A survey of crystals that contain vanadium: computed mean nearest-neighbour distance, formation energy and density of states near the Fermi level

For 11 crystals that contain vanadium, the mean nearest-neighbour distance, formation energy and density of states near the Fermi level listed in the table are results of calculations carried out with VASP at the PBEsol level.

```
crystal	structure	mean nearest-neighbour distance (Å)	formation energy (eV/atom)	DOS within 0.2 eV of the Fermi level (states/eV per atom)
Ca2VPtO6	C2/m	2.030	-2.229	0.28
VCrWN3	P3m1	2.068	-0.823	0.60
Hf3VC2N2	P3m1	2.233	-0.785	0.73
ZrVSi2	P2_1/m	2.496	-0.652	0.63
VMoB4	Pmmm	1.925	-0.561	0.43
HfV3Si4	Pm	2.446	-0.528	0.75
HfVMoC2	R3m	2.114	-0.513	0.31
VCoNiSi6	I4mm	2.321	-0.415	0.30
VCu2Ge	P4/mmm	2.537	-0.100	0.53
V4Au5	I4/mmm	2.615	0.007	0.79
VGaC2	P3m1	1.941	0.483	0.28
```

Taken together, the entries show the mean nearest-neighbour distance growing with the density of states near the Fermi level in most cases, so that a higher density of states near the Fermi level mostly goes with a larger mean nearest-neighbour distance. One departure from the trend concerns VCrWN3 and VCoNiSi6. Although the density of states near the Fermi level of VCrWN3 is higher, at 0.60 states/eV per atom compared with 0.30 states/eV per atom, its mean nearest-neighbour distance is smaller, 2.068 Å against 2.321 Å.